**Calculated minimum optical phonon frequency and lattice parameter a of crystals of space group F-43m**

The table lists the minimum optical phonon frequency and lattice parameter a of 8 crystals of space group F-43m, calculated with EAM in LAMMPS. The column for mean atomic mass is derived from the formula rather than from the calculations.

| crystal | min. optical phonon at Γ (cm⁻¹) | a (Å) | mean atomic mass (u) |
|---|---|---|---|
| TiNiCuW | 192 | 6.0840 | 88 |
| TiNiWMo | 180 | 6.2536 | 97 |
| AlNiWMo | 158 | 6.2761 | 91 |
| AlNiCuPt | 144 | 5.8754 | 86 |
| TiTaAlMo | 135 | 6.5437 | 88 |
| TaAlCuPt | 111 | 6.2890 | 117 |
| AgAu2Pd | 98 | 6.4207 | 152 |
| TiCu4W | 71 | 6.8218 | 81 |

On the whole, the crystals whose lattice parameter a is larger are those whose minimum optical phonon frequency is lower. TiNiWMo and AlNiCuPt go against this tendency. The lattice parameter a of TiNiWMo is larger (6.2536 Å against 5.8754 Å), while its minimum optical phonon frequency is higher: 180 cm⁻¹ against 144 cm⁻¹. For TiNiWMo the lattice parameter a is 6.2536 Å and for TaAlCuPt it is 6.2890 Å, almost the same. Their minimum optical phonon frequency, at 180 cm⁻¹ and 111 cm⁻¹, is clearly different.

Whether every one of these crystals can actually be made is not something these calculations reveal. Some are known only on paper.